Listed in this table are 10 crystals of the Cu3Au type that contain palladium, together with their lattice parameter a and formation energy. All values were calculated with SevenNet-0 using SevenNet.

| crystal | a (Å) | formation energy (eV/atom) |
|---|---|---|
| Co3Pd | 3.64 | 0.06 |
| Fe3Pd | 3.73 | -0.03 |
| NiPd3 | 3.86 | 0.02 |
| TiPd3 | 3.93 | -0.65 |
| Pd3Pt | 3.96 | -0.02 |
| PdPt3 | 3.97 | -0.03 |
| MgPd3 | 3.98 | -0.49 |
| ScPd3 | 4.01 | -0.89 |
| LuPd3 | 4.09 | -0.94 |
| LaPd3 | 4.23 | -0.79 |

As a rule, the lattice parameter a and the formation energy move in opposite directions in this table, although individual crystals may depart from this. An exception is found in PdPt3 and TiPd3. The lattice parameter a of PdPt3 is larger (3.97 Å against 3.93 Å), but its formation energy, at -0.03 eV/atom, is higher than that of TiPd3, at -0.65 eV/atom.

At the upper end of the range in lattice parameter a stands LaPd3, with 4.23 Å. At the lower end stands Co3Pd, with 3.64 Å. The formation energy of PdPt3 is -0.03 eV/atom, that of MgPd3 is -0.49 eV/atom, even though the two crystals hardly differ in lattice parameter a (3.97 Å and 3.98 Å).